**Crystals of two elements: density of states near the Fermi level and maximum zone-centre phonon frequency without LO shift**

This memo reports density of states near the Fermi level and maximum zone-centre phonon frequency without LO shift for 9 crystals of two elements. All values come from SOGGA calculations in VASP.

| crystal | DOS within 0.2 eV of the Fermi level (states/eV per atom) | max. phonon at Γ, no LO shift (cm⁻¹) |
|---|---|---|
| TaNb3 (Fm-3m) | 1.42 | 215.9 |
| V3W (Fm-3m) | 1.34 | 293.4 |
| Nb3W (Fm-3m) | 1.05 | 242.3 |
| Ta3W (Fm-3m) | 1.00 | 187.1 |
| CoSn (NiAs type) | 0.97 | 232.4 |
| PtPb2 (fluorite) | 0.48 | 107.4 |
| In2Pt (antifluorite) | 0.37 | 143.4 |
| PtSn (NiAs type) | 0.35 | 195.5 |
| Cd2Pt (antifluorite) | 0.31 | 146.1 |

In general, where the maximum zone-centre phonon frequency without LO shift is higher, the density of states near the Fermi level is higher too. The trend fails for Nb3W against TaNb3: Nb3W leads in maximum zone-centre phonon frequency without LO shift (242.3 cm⁻¹ against 215.9 cm⁻¹), but its density of states near the Fermi level is lower (1.05 states/eV per atom against 1.42 states/eV per atom). V3W tops the table in maximum zone-centre phonon frequency without LO shift with 293.4 cm⁻¹. PtPb2 sits at the bottom with 107.4 cm⁻¹. Crystals that contain platinum, 4 in all, average 148.1 cm⁻¹ in maximum zone-centre phonon frequency without LO shift, against 234.2 cm⁻¹ for the remainder. Moving one element down its group, the maximum zone-centre phonon frequency without LO shift falls at each step: V3W 293.4 cm⁻¹, Nb3W 242.3 cm⁻¹, Ta3W 187.1 cm⁻¹.